# Calculated distance to the site's neighbours and change in volume per atom of point defects in crystals that contain indium

The following table holds calculated values. It gives the distance to the site's neighbours and change in volume per atom for 10 point defects in crystals that contain indium. The calculations used MACE-MPA-0 in MACE.

| crystal | crystal structure | defect | mean distance to neighbours (Å) | change in volume (%) |
|---|---|---|---|---|
| AlIn5Sb6 | Cm | Cd-doped, cell of 24 atoms | 2.843 | -0.05 |
| InAs | zinc blende | 25% Ge | 2.669 | 0.56 |
| In2SbAs | P-4m2 | 12.5% Zn | 2.618 | -3.08 |
| GaIn2AsP2 | P3m1 | Ge-doped, cell of 24 atoms | 2.528 | 0.00 |
| Sc2InN3 | Immm | S-doped, cell of 30 atoms | 2.481 | 3.52 |
| GaIn3N4 | P3m1 | Sn-doped, cell of 32 atoms | 2.158 | 1.54 |
| Ga5InP6 | Cm | N-doped, cell of 24 atoms | 2.126 | -4.29 |
| InGaZnO4 | R3m | N-doped, cell of 28 atoms | 2.108 | 0.24 |
| GaInN2 | P3m1 | C-doped, +0.75% biaxial strain in the (0001) plane, cell of 36 atoms | 2.064 | 0.29 |
| AlGaIn2N4 | I-4 | Zn-doped, cell of 32 atoms | 2.055 | 0.47 |

No crystal in the table has a change in volume per atom above that of S-doped Sc2InN3, which is 3.52 %. None has a change in volume per atom below that of N-doped Ga5InP6, which is -4.29 %. Knowing the distance to the site's neighbours of a crystal here says little about its change in volume per atom.

The mean change in volume per atom is 1.46 % for the 4 crystals that contain nitrogen. It is -1.10 % for all other crystals. In distance to the site's neighbours, N-doped Ga5InP6 and N-doped InGaZnO4 hardly differ (2.126 Å and 2.108 Å). In change in volume per atom they differ clearly (-4.29 % and 0.24 %).